## Table of shear modulus and mean nearest-neighbour distance for crystals of space group Cmm2

In the table, 11 crystals of space group Cmm2 are listed together with their shear modulus and mean nearest-neighbour distance, obtained from SevenNet-0 calculations performed in SevenNet. The mean atomic mass in the table is not a calculated result but follows from the chemical formula. Calculations of this kind do not show whether all of these crystals can be made, and some of them exist only on paper.

| crystal | shear modulus (GPa) | mean atomic mass (u) | mean nearest-neighbour distance (Å) |
|---|---|---|---|
| Mg3CdTe2S2 | 13.67 | 63.1 | 2.59 |
| Ti2IrRuO8 | 64.98 | 43.1 | 1.96 |
| Co13Rh3 | 59.87 | 67.2 | 2.47 |
| Ta2NbVO8 | 61.94 | 52.8 | 2.01 |
| Zr3HfNb2Zn6 | 11.92 | 85.9 | 2.76 |
| CuSn2O3 | 10.91 | 58.2 | 2.05 |
| HfSiSn2O8 | 102.17 | 47.7 | 1.93 |
| TaVIr2O8 | 58.84 | 62.0 | 1.98 |
| Ga3InSb2As2 | 17.03 | 89.7 | 2.59 |
| TaVRu2O8 | 61.33 | 46.8 | 1.97 |
| Hf2TaVO8 | 47.67 | 59.7 | 2.02 |

Of the crystals listed, HfSiSn2O8 has the highest shear modulus, 102.17 GPa, and CuSn2O3 has the lowest shear modulus, 10.91 GPa. The shear moduli roughly run against the mean nearest-neighbour distances, with the lower shear moduli found mostly among the crystals of larger mean nearest-neighbour distance.

This does not hold for Ga3InSb2As2 compared with CuSn2O3. With a larger mean nearest-neighbour distance, 2.59 Å versus 2.05 Å, Ga3InSb2As2 nonetheless has a higher shear modulus, 17.03 GPa versus 10.91 GPa. The mean nearest-neighbour distance hardly distinguishes CuSn2O3 from Hf2TaVO8, at 2.05 Å and 2.02 Å, whereas their shear moduli differ markedly, 10.91 GPa against 47.67 GPa. The 7 crystals that contain oxygen have a mean shear modulus of 58.26 GPa, against 25.62 GPa for the rest.